We ran LDA in the unnamed code on 15 crystals that contain titanium. What came out is the formation energy, mean nearest-neighbour distance and density you see in the table. With LDA, volumes are usually slightly too small. That makes the densities slightly too high.

| crystal | formation energy (eV/atom) | mean nearest-neighbour distance (Å) | density (g/cm³) |
|---|---|---|---|
| MgTi (R-3m) | 0.1954 | 2.837 | 3.368 |
| Cs2TiBrCl5 (I4mm) | -2.0535 | 2.601 | 3.861 |
| SrSc2TiO6 (R32) | -3.4331 | 1.943 | 4.465 |
| Ti4Ge3C (P-43m) | 0.2486 | 2.151 | 4.473 |
| TiNbAl4 (Amm2) | -0.4110 | 2.678 | 4.497 |
| SrCaZrTiO6 (P-42c) | -3.5559 | 2.064 | 5.017 |
| TiNbV2O8 (Imm2) | -2.9394 | 1.902 | 5.084 |
| Sr2TiSnO6 (P4mm) | -3.0394 | 2.071 | 5.924 |
| SrEuTi2O6 (I-42m) | -3.5687 | 2.050 | 6.337 |
| TiAl4W (Amm2) | -0.2297 | 2.646 | 6.358 |
| TiInO3 (R3c) | -2.4799 | 1.989 | 6.376 |
| HfTi2WO8 (Cm) | -3.1394 | 1.884 | 6.556 |
| TiTaAl2 (P2/m) | -0.1308 | 2.785 | 7.294 |
| EuTiO3 (I4/mcm) | -3.5800 | 2.044 | 7.342 |
| HfTiSi2 (Cmmm) | -0.5604 | 2.605 | 7.718 |

Now compare the mean nearest-neighbour distance with the formation energy. A larger mean nearest-neighbour distance mostly comes with a higher formation energy. The trend isn't perfect. Compare TiNbAl4 with Ti4Ge3C. Mean nearest-neighbour distance: 2.678 Å and 2.151 Å. Formation energy: -0.4110 eV/atom and 0.2486 eV/atom. So TiNbAl4 has the larger mean nearest-neighbour distance, but its formation energy is lower. Same thing with SrCaZrTiO6 and TiNbV2O8. Look at mean nearest-neighbour distance first. SrCaZrTiO6 is at 2.064 Å and TiNbV2O8 is at 1.902 Å, so SrCaZrTiO6 has the larger mean nearest-neighbour distance. Now formation energy. SrCaZrTiO6 is at -3.5559 eV/atom and TiNbV2O8 is at -2.9394 eV/atom. So the formation energy of SrCaZrTiO6 is lower.